## Table of minimum direct gaps for crystals that contain scandium

The table lists minimum direct gaps for 10 crystals that contain scandium, calculated with revPBE in GPAW. All structures had been relaxed with r2SCAN before these calculations. The mean atomic mass derives from the composition alone and was not part of the calculations.

```
crystal	structure	mean atomic mass (u)	minimum direct gap (eV)
Y3Sc4N7	Cm	38.9	0.8
Ba2ScNbO6	P4/mmm	50.9	0.8
Sc2BeP2S	P-6m2	32.2	1.2
ScNbPb2O6	P4/mmm	64.8	1.5
Ca2ScNbO6	P4/mmm	31.4	1.5
Mg2ScNbO6	P4/mmm	28.2	1.9
ScAlCu2O4	C2/m	32.9	2.1
Sc2BN3	P3m1	23.8	2.1
KScZr2O6	Pmm2	36.2	3.5
ScHf2TaO8	I-4	59.2	4.1
```

No clear relation between mean atomic mass and minimum direct gap is seen in this table.